Here are 9 crystals that contain sulfur with their effective hole mass, band gap and effective electron mass. The values were calculated with PBEsol, using GPAW. For the crystal structures, a relaxation with another method, r2SCAN+D3(BJ), was done first. The mean atomic mass is fixed by the formula, so it is not something the calculations produced.

\begin{tabular}{lrrrrr}
\hline
crystal & structure & mean atomic mass (u) & hole mass (mₑ) & band gap (eV) & electron mass (mₑ) \\
\hline
MoS2 & R3m & 53.4 & 0.7 & 0.844 & 0.66 \\
ZrSn2S6 & C2/m & 57.9 & 1.1 & 0.487 & 0.72 \\
GaInS2 & R3m & 62.2 & 0.3 & 0.949 & 0.17 \\
Ga3In5S8 & P3m1 & 65.0 & 0.7 & 0.852 & 0.16 \\
Mo3TeSeS4 & Cm & 69.2 & 0.9 & 0.795 & 0.64 \\
Ga2In2Se3S & P3m1 & 79.8 & 0.4 & 0.593 & 0.12 \\
Mo4Se7S & Cm & 80.7 & 0.9 & 0.837 & 0.62 \\
HfS2 & CdI2 type & 80.9 & 0.8 & 0.904 & 0.57 \\
Hf3SeS5 & R3 & 86.1 & 0.7 & 0.849 & 0.55 \\
\hline
\end{tabular}

ZrSn2S6 has the largest effective electron mass in the table, at 0.72 mₑ. The smallest effective electron mass belongs to Ga2In2Se3S, at 0.12 mₑ. The effective hole mass and the effective electron mass mostly move together in this table, with a larger effective hole mass usually meaning a larger effective electron mass. An example that does not fit is Mo4Se7S, whose effective hole mass of 0.9 mₑ is larger than the 0.7 mₑ of MoS2, while its effective electron mass, at 0.62 mₑ, is smaller than the 0.66 mₑ of MoS2. The 3 crystals that contain indium have a mean effective electron mass of 0.15 mₑ, the others one of 0.63 mₑ.